### Computed minimum direct gaps across crystals that contain oxygen

Calculated values of minimum direct gaps are given for 15 crystals that contain oxygen. The calculations used PBE in GPAW 26.7.0. Structures come from an earlier relaxation with PBEsol. The mean atomic mass is fixed by the formula and does not depend on the calculations.

| crystal | mean atomic mass (u) | minimum direct gap (eV) |
|---|---|---|
| TaNbGeO6 (P4_2nm) | 49.16 | 0.8 |
| GeO2 (Pa-3) | 34.88 | 1.0 |
| SnO2 (P4_2/nmc) | 50.24 | 1.1 |
| Sr2GaSbO6 (Fm-3m) | 46.27 | 1.1 |
| Hf3GeO8 (P-4m2) | 61.34 | 1.2 |
| WTeO6 (P2_1) | 50.93 | 1.6 |
| NbInPb2O6 (P4/mmm) | 71.81 | 1.7 |
| Ta2AgBiO7 (P4/mmm) | 71.89 | 2.0 |
| RbLiTa2O6 (R32) | 55.03 | 2.4 |
| Ba2ZrTiO6 (P4mm) | 50.97 | 2.5 |
| ZrTiPb2O6 (Fm-3m) | 64.95 | 2.5 |
| CaTi2PbO6 (R3m) | 43.90 | 2.5 |
| ScAl2GaO6 (Cm) | 26.46 | 4.0 |
| LuAl2GaO6 (R3) | 39.47 | 4.1 |
| YTaO4 (C2/c) | 55.64 | 4.2 |

- No clear link between the minimum direct gap and the mean atomic mass appears in these data.
- The minimum direct gap of YTaO4 is the largest in the table, at 4.2 eV, and that of TaNbGeO6 the smallest, at 0.8 eV.
- Averaged over the 3 crystals that contain germanium, the minimum direct gap is 1.0 eV. The remaining crystals average 2.5 eV.